### Table of effective hole mass and band gap for crystals that contain sulfur

We look at 10 crystals that contain sulfur. The table gives their effective hole mass and band gap. The values were calculated in Quantum ESPRESSO with r2SCAN. The crystal structures were relaxed beforehand with PBE+D3(BJ).

```
crystal  structure  hole mass (mₑ)  band gap (eV)
SiS2          Ibam            1.48            3.0
NbS2Cl2       C2/m            2.12            1.6
WMoS4           Pm            0.64            0.9
W3MoS8       P-6m2            0.65            0.9
WMoS4        P-6m2            0.65            0.9
WMo3S8        Imm2            0.66            0.9
MoS2      P6_3/mmc            0.67            0.9
MoS2           R3m            0.65            0.9
ZrPtS4        P2/m            0.53            0.8
Hf2TiS6      P-3m1            0.56            0.5
```

As a rule, the effective hole mass is larger in the crystals whose band gap is larger. The rule is not strict. The trend fails for SiS2 and NbS2Cl2. Their band gap values are 3.0 eV and 1.6 eV. Their effective hole mass values are 1.48 mₑ and 2.12 mₑ. The effective hole mass of SiS2 is smaller, although its band gap is larger. NbS2Cl2 has the largest effective hole mass in the table, 2.12 mₑ. The smallest effective hole mass belongs to ZrPtS4, with 0.53 mₑ. 6 crystals in the table contain molybdenum. Their mean effective hole mass is 0.65 mₑ. The other crystals have a mean effective hole mass of 1.17 mₑ.